The table lists the volume per atom and shear modulus of 15 crystals of space group P-43m, calculated with PET-OMat-S in UPET 0.3.1.

```
crystal      volume per atom (Å³)  shear modulus (GPa)
In4Sb3As                   34.754                18.82
In4Sb3P                    33.821                20.50
Cd3HgSe4                   30.134                14.59
Mg4TeSe3                   28.728                14.26
Mg3Pt3As4                  21.645                13.66
Zr4Co4Bi3Sb                19.826                72.27
Li4Ga4Si3Ge                17.168                44.70
Zn3Cu3P4                   16.888                26.33
AlB3As4                    16.375                74.88
MnInNiAu                   16.214                17.59
GaIn3N4                    14.912                65.78
VCo4Mo3Si4                 13.961                81.57
Sc3AlN4                    13.603                54.10
MgZn3O4                    12.349                42.79
Al3BN4                      9.396               164.23
```

The shear modulus ranges from 13.66 GPa for Mg3Pt3As4 to 164.23 GPa for Al3BN4. As the shear modulus increases, the volume per atom mostly decreases. AlB3As4 and MgZn3O4 run against this tendency: AlB3As4 has the higher shear modulus (74.88 GPa against 42.79 GPa), yet its volume per atom is larger, 16.375 Å³ against 12.349 Å³. Another case runs against the trend. In4Sb3As has a higher shear modulus than Mg3Pt3As4, 18.82 GPa against 13.66 GPa, but its volume per atom of 34.754 Å³ is larger than the 21.645 Å³ of Mg3Pt3As4. The 3 crystals that contain aluminium have a mean shear modulus of 97.74 GPa, the others one of 36.07 GPa.